Summary of band gaps for crystals that contain sulfur

Calculations with PBE in FLEUR MaX-R8.1 gave the band gaps listed here for 13 crystals that contain sulfur. The mean atomic mass came from the formula, not from the calculations.

```
crystal,structure,mean atomic mass (u),band gap (eV)
Mn2TeS,P-6m2,67.4,0.000
MgZn2CdS4,P3m1,49.5,1.606
KZrCuS3,Cmcm,48.3,0.627
Hg6TeS5,P3m1,124.3,0.000
KAg2SbS4,I-42m,63.1,0.531
CdS,NiAs type,72.2,0.531
Hf2WSnS8,C2/m,76.3,0.000
Sn5Te2SeS2,I4mm,99.2,0.267
SnPbSO2,P4/mmm,78.0,0.000
Mg2TeS,P-6m2,52.1,1.056
ZrMoCS,P-6m2,57.8,0.000
Au2S,Cmcm,142.0,0.487
SrMgS2,R-3m,44.0,2.653
```

Crystals with a higher mean atomic mass mostly had a smaller band gap. This did not hold for Au2S and Mn2TeS. Au2S had a higher mean atomic mass (142.0 u, against 67.4 u for Mn2TeS), and yet its band gap was larger: 0.487 eV against 0.000 eV. For the crystals that contain magnesium, 3 in all, the mean band gap came to 1.772 eV. The others averaged 0.244 eV.

Some of these crystals exist only on paper, and the calculations did not show whether all of them can be made.